Calculated longitudinal speed of sound and lattice parameter c of crystals of space group P-62c

Below you will find 6 crystals of space group P-62c, each with its longitudinal speed of sound and lattice parameter c. These numbers were calculated, not measured: the method is PET-OMat-S, and the program is UPET.

```
crystal     longitudinal speed of sound (km/s)  c (Å)
Ca3Ag3AsP2                                 4.7  8.445
HfTi2Te3                                   4.6  7.454
Mo3As2P                                    6.5  6.606
Mo3AsP2                                    6.9  6.498
NbVCrN3                                    8.3  5.578
TaV2C3                                     7.5  5.491
```

Of all the crystals in the table, NbVCrN3 has the highest longitudinal speed of sound, 8.3 km/s, and HfTi2Te3 has the lowest, 4.6 km/s. As a general tendency, the lattice parameter c is smaller where the longitudinal speed of sound is higher. The trend is not followed by Ca3Ag3AsP2 and HfTi2Te3. The longitudinal speed of sound of Ca3Ag3AsP2 is higher (4.7 km/s, against 4.6 km/s for HfTi2Te3), while the lattice parameter c of Ca3Ag3AsP2, at 8.445 Å, is larger than the 7.454 Å of HfTi2Te3.